**Calculated defect formation energy, outward shift of the neighbours and maximum shift of a host atom of point defects in crystals that contain oxygen**

This table lists 8 point defects in crystals that contain oxygen with their defect formation energy, outward shift of the neighbours and maximum shift of a host atom. All values were calculated with PBE in Quantum ESPRESSO.

| crystal | crystal structure | defect | defect formation energy (eV) | mean outward shift of neighbours (Å) | max. shift of a host atom (Å) |
|---|---|---|---|---|---|
| Zn2GeSnO6 | R3 | Sn-on-Zn antisite (site 2 of 2), cell of 40 atoms | 2.132 | 0.212 | 0.220 |
| Al2GaInO6 | R3 | In-on-Al antisite (site 2 of 2), cell of 40 atoms | 4.186 | 0.166 | 0.229 |
| HfNbO4 | P-4m2 | Hf-on-Nb antisite, cell of 24 atoms | −3.478 | 0.088 | 0.118 |
| Ir3RuO8 | Cmmm | Ir vacancy (site 2 of 2), cell of 23 atoms | 2.437 | 0.140 | 0.198 |
| NaLiNb2O6 | R3 | Li-on-Na antisite, cell of 40 atoms | −0.270 | −0.080 | 0.125 |
| MgZnCdO3 | P-3m1 | Cd-on-Mg antisite, cell of 48 atoms | 3.745 | 0.116 | 0.120 |
| Cu2O | Pn-3m | Cu vacancy, cell of 23 atoms | −0.195 | −0.113 | 0.113 |
| BaTiO3 | Amm2 | O vacancy (next to 1 Ti), cell of 29 atoms | 5.305 | 0.326 | 0.335 |

Crystals with a higher defect formation energy mostly have a larger outward shift of the neighbours as well, though the rule does not hold for every pair. Not every pair follows this. The Cd-on-Mg antisite in MgZnCdO3 has a higher defect formation energy than the Sn-on-Zn antisite in Zn2GeSnO6, 3.745 eV against 2.132 eV, yet its outward shift of the neighbours is smaller: 0.116 Å against 0.212 Å.

In the comparison of the Cu vacancy in Cu2O with the Hf-on-Nb antisite in HfNbO4, the tendency breaks down as well. The defect formation energy is higher for the Cu vacancy in Cu2O (−0.195 eV) than for the Hf-on-Nb antisite in HfNbO4 (−3.478 eV), but the outward shift of the neighbours of the Cu vacancy in Cu2O, −0.113 Å, is smaller than the 0.088 Å found for the Hf-on-Nb antisite in HfNbO4. At the top end of the defect formation energy range stands the O vacancy in BaTiO3 with 5.305 eV. The bottom end is the Hf-on-Nb antisite in HfNbO4 with −3.478 eV.

All defects are taken as neutral. Their energies refer to exchange of atoms with the pure elements.